# Calculated defect formation energy, maximum shift of a host atom and outward shift of the neighbours of antimony vacancies

Data: defect formation energy, maximum shift of a host atom and outward shift of the neighbours of 13 antimony vacancies, each value calculated in VASP with PBEsol.

| crystal | crystal structure | defect | defect formation energy (eV) | max. shift of a host atom (Å) | mean outward shift of neighbours (Å) |
|---|---|---|---|---|---|
| AlGa3Sb4 | Amm2 | Sb vacancy (next to 2 Al and 2 Ga), cell of 31 atoms | 2.978 | 0.731 | -0.56 |
| In3SbP2 | I-4m2 | Sb vacancy, cell of 29 atoms | 1.262 | 0.593 | -0.49 |
| AlInSbP | Pmm2 | Sb vacancy, cell of 31 atoms | 1.794 | 0.694 | -0.46 |
| Al3Ga2Sb5 | Imm2 | Sb vacancy (next to 1 Al and 3 Ga), cell of 29 atoms | 2.942 | 0.935 | -0.37 |
| Ga6Sb5As | Pm | Sb vacancy (site 4 of 5), cell of 23 atoms | 2.385 | 1.009 | -0.31 |
| In3Sb2As | P3m1 | Sb vacancy (site 1 of 2), cell of 23 atoms | 2.018 | 0.452 | -0.24 |
| Mg3Sb2 | C2/m | Sb vacancy, −2% biaxial strain in the (10-10) plane, cell of 29 atoms | 1.271 | 0.463 | -0.11 |
| Ni3Pt3Sb2 | P-4m2 | Sb vacancy (next to 8 Ni and 4 Pt), cell of 31 atoms | 1.381 | 0.191 | -0.09 |
| Hf2GaSb3 | P-4m2 | Sb vacancy (8-fold site), cell of 23 atoms | 2.402 | 0.204 | -0.08 |
| LaPd2Sb2 | P4/nmm | Sb vacancy (4-fold site), cell of 29 atoms | 1.398 | 0.134 | -0.04 |
| Sb2Se3 | – | Sb vacancy (6-fold site), sheet, cell of 29 atoms | 2.559 | 0.440 | -0.03 |
| TaFeSb | I-4m2 | Sb vacancy, −0.5% biaxial strain in the (001) plane, cell of 23 atoms | 6.035 | 0.030 | 0.00 |
| NiCuSb2 | P-3m1 | Sb vacancy, cell of 35 atoms | 1.782 | 0.166 | 0.11 |

In most cases, a crystal whose maximum shift of a host atom is larger has a smaller outward shift of the neighbours. An exception: the Sb vacancy in Ga6Sb5As, with a larger maximum shift of a host atom than the Sb vacancy in In3SbP2 (1.009 Å against 0.593 Å), has an outward shift of the neighbours of -0.31 Å, which is larger than the -0.49 Å of the Sb vacancy in In3SbP2.

Convention: neutral defects, with energies for atoms exchanged with the pure elements.